### Results for films with (10-10) faces that contain selenium: minimum direct gap and mean nearest-neighbour distance

We calculated the minimum direct gap and mean nearest-neighbour distance of 8 films with (10-10) faces that contain selenium with PBEsol, using Quantum ESPRESSO, and collected the results in this table.

| crystal | crystal structure | film | minimum direct gap (eV) | mean nearest-neighbour distance (Å) |
|---|---|---|---|---|
| Pb6Te5Se(10-10) | P-3m1 | 11.7 Å | 0.44 | 3.03 |
| Pb3Te2Se(10-10) | P-3m1 | 15.5 Å | 0.52 | 3.01 |
| Cd3TeSe2(10-10) | P6_3mc | 7.6 Å | 1.06 | 2.62 |
| HgSe(10-10) | P3_121 | 9.8 Å | 1.10 | 2.52 |
| CdSe(10-10) | wurtzite | 11.2 Å | 1.11 | 2.59 |
| CdPbSe2(10-10) | P6_3mc | 3.7 Å | 1.44 | 2.64 |
| ZnSe(10-10) | wurtzite | 10.4 Å | 1.69 | 2.39 |
| Zn2SeS(10-10) | P6_3mc | 6.7 Å | 1.74 | 2.28 |

Zn2SeS(10-10) comes out on top for minimum direct gap with 1.74 eV, while Pb6Te5Se(10-10) sits at the bottom with 0.44 eV. There is a general tendency here: the mean nearest-neighbour distance is mostly smaller where the minimum direct gap is larger. Not every pair fits. The minimum direct gap of CdPbSe2(10-10) is larger than that of HgSe(10-10) (1.44 eV against 1.10 eV), and still the mean nearest-neighbour distance of CdPbSe2(10-10) is larger (2.64 Å against 2.52 Å). The 3 crystals that contain tellurium have a mean minimum direct gap of 0.67 eV, the others one of 1.42 eV.